Crystals of space group C2/m that contain carbon: mean nearest-neighbour distance and formation energy

The table below lists the mean nearest-neighbour distance and formation energy of 9 crystals of space group C2/m that contain carbon, which we calculate with LDA in SIESTA 5.4.2.

| crystal | mean nearest-neighbour distance (Å) | formation energy (eV/atom) |
|---|---|---|
| Mg2CdC3N6 | 1.4918 | -0.62 |
| Mg2C3 | 1.6977 | 0.27 |
| Li2C3 | 1.7055 | 0.35 |
| TiTa2W2C5 | 2.1361 | -0.51 |
| Ge7C | 2.1722 | 0.29 |
| Hf2TaWC4 | 2.2080 | -0.76 |
| HfTaC2 | 2.2202 | -0.94 |
| ZrTa2C3 | 2.2221 | -0.86 |
| Zr2CN | 2.2843 | -1.75 |

Li2C3 shows the highest formation energy in the table, at 0.35 eV/atom, while Zr2CN has the lowest, at -1.75 eV/atom. Most crystals that have a larger mean nearest-neighbour distance show a lower formation energy. The tendency does not hold for Ge7C and Mg2CdC3N6. With 2.1722 Å against 1.4918 Å, Ge7C has the larger mean nearest-neighbour distance, yet its formation energy (0.29 eV/atom) is higher than that of Mg2CdC3N6 (-0.62 eV/atom).